# Calculated static permittivity, maximum zone-centre phonon frequency without LO shift and mean nearest-neighbour distance for crystals of space group P3m1

We used the unnamed code with PBEsol to calculate the static permittivity, maximum zone-centre phonon frequency without LO shift and mean nearest-neighbour distance of 9 crystals of space group P3m1. The table shows what came out.

```json
[
  {"crystal": "ScAgS2", "static relative permittivity": 18.35, "max. phonon at Γ, no LO shift (cm⁻¹)": 355.15, "mean nearest-neighbour distance (Å)": 2.48},
  {"crystal": "Mg8Se3S5", "static relative permittivity": 6.98, "max. phonon at Γ, no LO shift (cm⁻¹)": 404.17, "mean nearest-neighbour distance (Å)": 2.47},
  {"crystal": "Li2BrCl", "static relative permittivity": 4.81, "max. phonon at Γ, no LO shift (cm⁻¹)": 368.66, "mean nearest-neighbour distance (Å)": 2.39},
  {"crystal": "GeC", "static relative permittivity": 11.09, "max. phonon at Γ, no LO shift (cm⁻¹)": 774.65, "mean nearest-neighbour distance (Å)": 1.97},
  {"crystal": "ScGa5N6", "static relative permittivity": 11.24, "max. phonon at Γ, no LO shift (cm⁻¹)": 720.94, "mean nearest-neighbour distance (Å)": 1.96},
  {"crystal": "ScAlN2", "static relative permittivity": 11.82, "max. phonon at Γ, no LO shift (cm⁻¹)": 658.58, "mean nearest-neighbour distance (Å)": 1.95},
  {"crystal": "ScAl2N3", "static relative permittivity": 10.77, "max. phonon at Γ, no LO shift (cm⁻¹)": 802.37, "mean nearest-neighbour distance (Å)": 1.92},
  {"crystal": "Al2BN3", "static relative permittivity": 10.94, "max. phonon at Γ, no LO shift (cm⁻¹)": 1161.08, "mean nearest-neighbour distance (Å)": 1.72},
  {"crystal": "AlB2N3", "static relative permittivity": 9.12, "max. phonon at Γ, no LO shift (cm⁻¹)": 1221.05, "mean nearest-neighbour distance (Å)": 1.60}
]
```

We looked for a link between the maximum zone-centre phonon frequency without LO shift and the static permittivity, but in this table there is no clear one. Of all the crystals in the table, ScAgS2 has the highest static permittivity (18.35) and Li2BrCl the lowest (4.81).